The entries of the following table give the Fermi velocity and density of states near the Fermi level of 9 crystals of two elements, as computed with optB88-vdW in CP2K. The crystal structures used here had been relaxed beforehand with r2SCAN. The mean atomic mass listed in the table is obtained from the formula, not from the calculations.

| crystal | structure | mean Fermi velocity (×10⁵ m/s) | DOS within 0.2 eV of the Fermi level (states/eV per atom) | mean atomic mass (u) |
|---|---|---|---|---|
| TiPt3 | Cu3Au type | 2.54 | 0.44 | 158 |
| AgW3 | Immm | 4.18 | 0.68 | 165 |
| MgZr | R-3m | 4.33 | 0.58 | 58 |
| LiB | P6_3/mmc | 5.76 | 0.15 | 9 |
| NiSi | Pmmn | 5.89 | 0.28 | 43 |
| PtB | P6_3/mmc | 6.00 | 0.38 | 103 |
| YB2 | P6/mmm | 6.07 | 0.32 | 37 |
| In2Pd | P4/mmm | 9.94 | 0.37 | 112 |
| InAg | C2/m | 12.29 | 0.32 | 111 |

On the whole, the density of states near the Fermi level follows the mean atomic mass, with crystals of higher mean atomic mass mostly showing a higher density of states near the Fermi level. Comparing In2Pd with MgZr shows a departure from the tendency: In2Pd has the higher mean atomic mass (112 u versus 58 u) but the lower density of states near the Fermi level (0.37 states/eV per atom versus 0.58 states/eV per atom).

The two ends of the range in density of states near the Fermi level are marked by AgW3, with 0.68 states/eV per atom, and by LiB, with 0.15 states/eV per atom. The 3 crystals that contain boron have a mean density of states near the Fermi level of 0.28 states/eV per atom, while the mean for the remaining crystals is 0.45 states/eV per atom.